This entry holds the change in volume per atom, substitution energy and maximum gap near the Fermi level of 14 aluminium-doped crystals, as calculated with PBEsol in VASP.

```json
[
  {"crystal": "Ga4In3P7", "crystal structure": "Cm", "defect": "Al-doped, cell of 28 atoms", "change in volume (%)": -1.64, "substitution energy (eV)": -0.78, "max. gap near the Fermi level (eV)": 1.3},
  {"crystal": "WSnO4", "crystal structure": "P2_13", "defect": "Al-doped, cell of 24 atoms", "change in volume (%)": -1.51, "substitution energy (eV)": -0.50, "max. gap near the Fermi level (eV)": 1.9},
  {"crystal": "MgCdS2", "crystal structure": "R-3m", "defect": "Al-doped, cell of 28 atoms", "change in volume (%)": -1.08, "substitution energy (eV)": -0.29, "max. gap near the Fermi level (eV)": 1.3},
  {"crystal": "Sc2GaN3", "crystal structure": "P-3m1", "defect": "Al-doped, cell of 24 atoms", "change in volume (%)": -0.83, "substitution energy (eV)": -2.15, "max. gap near the Fermi level (eV)": 0.6},
  {"crystal": "TiO2", "crystal structure": "P4_2/mnm", "defect": "Al-doped, +1.2% biaxial strain in the (001) plane, cell of 24 atoms", "change in volume (%)": -0.52, "substitution energy (eV)": 2.59, "max. gap near the Fermi level (eV)": 1.9},
  {"crystal": "Zn2BeCd3S6", "crystal structure": "P3m1", "defect": "Al-doped, cell of 36 atoms", "change in volume (%)": -0.42, "substitution energy (eV)": -0.03, "max. gap near the Fermi level (eV)": 1.2},
  {"crystal": "Zn2GaCuS4", "crystal structure": "I-42m", "defect": "Al-doped, cell of 32 atoms", "change in volume (%)": -0.08, "substitution energy (eV)": -0.90, "max. gap near the Fermi level (eV)": 1.4},
  {"crystal": "Cd4TeSe3", "crystal structure": "P3m1", "defect": "Al-doped, cell of 32 atoms", "change in volume (%)": 0.00, "substitution energy (eV)": 0.31, "max. gap near the Fermi level (eV)": 0.4},
  {"crystal": "TiSiC2", "crystal structure": "P3m1", "defect": "Al-doped, cell of 36 atoms", "change in volume (%)": 0.08, "substitution energy (eV)": 1.49, "max. gap near the Fermi level (eV)": 1.2},
  {"crystal": "Ga6SbAs5", "crystal structure": "R3", "defect": "Al-doped, cell of 24 atoms", "change in volume (%)": 0.11, "substitution energy (eV)": -0.24, "max. gap near the Fermi level (eV)": 0.3},
  {"crystal": "Zr2HfSiO8", "crystal structure": "I-4", "defect": "Al-doped, cell of 48 atoms", "change in volume (%)": 0.39, "substitution energy (eV)": 2.06, "max. gap near the Fermi level (eV)": 4.1},
  {"crystal": "ZnCdSiO4", "crystal structure": "I2_12_12_1", "defect": "Al-doped, cell of 28 atoms", "change in volume (%)": 0.96, "substitution energy (eV)": 2.51, "max. gap near the Fermi level (eV)": 2.0},
  {"crystal": "Si2GeSnO8", "crystal structure": "P1", "defect": "Al-doped, cell of 24 atoms", "change in volume (%)": 3.96, "substitution energy (eV)": 2.70, "max. gap near the Fermi level (eV)": 3.0},
  {"crystal": "Si3GeO8", "crystal structure": "P-4", "defect": "Al-doped, cell of 24 atoms", "change in volume (%)": 5.45, "substitution energy (eV)": 2.70, "max. gap near the Fermi level (eV)": 4.8}
]
```

In most pairs of crystals, the one with the higher substitution energy also has the larger change in volume per atom. For Al-doped TiO2 and Al-doped Ga6SbAs5 the order is different: Al-doped TiO2 has the higher substitution energy (2.59 eV versus -0.24 eV), while its change in volume per atom (-0.52 %) is smaller than that of Al-doped Ga6SbAs5 (0.11 %). The largest change in volume per atom in the table belongs to Al-doped Si3GeO8 (5.45 %), the smallest to Al-doped Ga4In3P7 (-1.64 %). The 5 crystals that contain silicon have a mean change in volume per atom of 2.17 %, the others one of -0.66 %.